Computed volume per atom, density, longitudinal speed of sound and Young's modulus in crystals of space group I-4 that contain oxygen

Using CP2K 2026.2 with PBE, I calculated the volume per atom, density, longitudinal speed of sound and Young's modulus of 7 crystals of space group I-4 that contain oxygen, as listed below.

```
crystal   volume per atom (Å³)  density (g/cm³)  longitudinal speed of sound (km/s)  Young's modulus (GPa)
AlAsO4                  16.613            2.764                                4.20                  44.58
SiGeO4                  15.575            2.927                                4.57                  56.16
YNbGe2O8                11.011            5.719                                6.88                 181.03
GaPO4                   15.537            2.934                                4.32                  48.58
Ca2WSeO8                13.349            4.882                                4.96                  90.12
WMoPb2O8                15.622            7.283                                3.68                  63.91
BPO4                    10.866            2.694                                7.21                 134.94
```

There was a general tendency for a higher longitudinal speed of sound to go with a smaller volume per atom. AlAsO4 and WMoPb2O8 did not fit this. The longitudinal speed of sound of AlAsO4 was higher (4.20 km/s against 3.68 km/s), but its volume per atom was larger, 16.613 Å³ against 15.622 Å³. In terms of longitudinal speed of sound, BPO4 was at the top with 7.21 km/s and WMoPb2O8 at the bottom with 3.68 km/s.